This table reports calculated volume per atom, effective electron mass and density for 7 crystals that contain oxygen. The calculations used revPBE in Quantum ESPRESSO.

```
crystal           structure  volume per atom (Å³)  electron mass (mₑ)  density (g/cm³)
SiGeO4                  I-4                 16.33               0.595             2.79
Ba2TiPbO6              Amm2                 15.57               0.920             6.67
Ba2HfTiO6              Amm2                 14.59               0.910             6.80
YInO3                  P3m1                 13.55               0.304             6.17
LuYO3                  P3m1                 13.38               0.476             7.74
SrTiO3     cubic perovskite                 12.43               0.604             4.90
LaYAl2O6                R32                 11.00               1.363             5.70
```

Among the entries, the largest effective electron mass belongs to LaYAl2O6, at 1.363 mₑ, and the smallest to YInO3, at 0.304 mₑ. The table reveals no consistent connection between effective electron mass and volume per atom. With almost equal effective electron mass, 0.595 mₑ for SiGeO4 and 0.604 mₑ for SrTiO3, the two crystals still differ markedly in volume per atom, at 16.33 Å³ and 12.43 Å³.